**Table of density, minimum direct gap and volume per atom for crystals that contain potassium**

This entry collects density, minimum direct gap and volume per atom for 19 crystals that contain potassium. The values come from r2SCAN+D3(BJ)-ATM calculations carried out in the unnamed code. Unlike the other columns, the mean atomic mass is fixed by the formula and was not calculated.

```
crystal	structure	density (g/cm³)	minimum direct gap (eV)	mean atomic mass (u)	volume per atom (Å³)
KMgF3	cubic perovskite	3.2	8.69	24	12.496
RbKNb2O6	R3m	5.1	2.84	41	13.236
K3TaO8	I-42m	4.0	4.15	36	14.770
K2Al2Sb2O7	P-3m1	3.7	4.03	38	16.892
KNaNb2O6	R3m	4.5	2.73	34	12.639
K2TaNbO6	P4/mmm	5.9	2.42	45	12.669
KNbO3	P4mm	4.6	2.90	36	12.871
KSrCO3F	P-6m2	3.1	4.75	29	15.878
K2NaAlF6	Fm-3m	3.1	8.28	24	13.052
K2TaNbO6	Pm	5.8	2.71	45	12.761
K2O	antifluorite	2.5	2.86	31	21.076
KBa4Bi3O	I4/mcm	6.0	1.15	137	37.678
KLaZnH6	P3m1	4.2	2.07	28	11.026
KF	rock salt	2.6	6.99	29	18.526
K2PdC2	P-3m1	3.0	1.62	42	23.384
KSi2BO6	P2_12_12_1	2.8	6.30	20	12.089
K2S3	Cmc2_1	2.2	1.65	35	26.474
KBa4Sb3O	I4/mcm	5.0	1.36	108	36.068
K2TaNbO6	Fm-3m	5.9	2.26	45	12.670
```

Crystals with a higher mean atomic mass generally have a smaller minimum direct gap, though not without exception. The tendency does not hold for K2Al2Sb2O7 and KLaZnH6. Although K2Al2Sb2O7 has a higher mean atomic mass (38 u, against 28 u for KLaZnH6), its minimum direct gap of 4.03 eV is larger than the 2.07 eV of KLaZnH6. Splitting the table, the 4 crystals that contain fluorine give a mean minimum direct gap of 7.18 eV, while the others give 2.74 eV. These calculations say nothing about whether every crystal listed can be made, and some of them exist only on paper.